For 11 crystals that contain zirconium, the volume per atom, density and formation energy were calculated with LDA, using SIESTA 5.4.2, and are given in the following table. The column of mean atomic masses does not derive from the calculations. It follows from the composition given by the formula.

```
crystal              volume per atom (Å³)  density (g/cm³)  formation energy (eV/atom)  mean atomic mass (u)
ZrHf2Ti2N5 (Imm2)                    10.5              9.7                      -2.388                 61.40
ZrSn2 (Cmcm)                         22.1              8.2                      -0.492                109.55
ZrNbN (P3m1)                         14.3              7.6                      -1.439                 66.05
Zr5CN4 (I4/m)                        11.8              7.4                      -2.160                 52.42
ZrWSi4 (C2/m)                        14.6              7.3                      -0.446                 64.57
ZrTe3 (P2_1/m)                       27.8              7.1                      -0.732                118.51
ZrHfTi2O8 (I-4)                      10.3              6.6                      -3.742                 41.12
ZrTiN2 (C2/m)                        10.5              6.6                      -2.351                 41.78
Ba3CaZr4O12 (P-42m)                  13.9              6.0                      -3.755                 50.45
MgZr4ZnO10 (Amm2)                    13.2              4.8                      -3.536                 38.41
ZrSi4Ge2C3 (Imm2)                    14.5              4.4                       0.084                 38.49
```

The density and the mean atomic mass tend to rise together across the table. An exception is ZrHf2Ti2N5 compared with ZrTe3. Although ZrHf2Ti2N5 has the higher density, 9.7 g/cm³ against 7.1 g/cm³, its mean atomic mass of 61.40 u is lower than the 118.51 u of ZrTe3.

That ZrTe3 is less dense than ZrHf2Ti2N5, even with heavier atoms, is explained by the volumes per atom: 27.8 Å³ for ZrTe3 and 10.5 Å³ for ZrHf2Ti2N5. The density ranges from 4.4 g/cm³ for ZrSi4Ge2C3 to 9.7 g/cm³ for ZrHf2Ti2N5. Averaged over the 3 crystals that contain oxygen, the density is 5.8 g/cm³, compared with 7.3 g/cm³ for the others.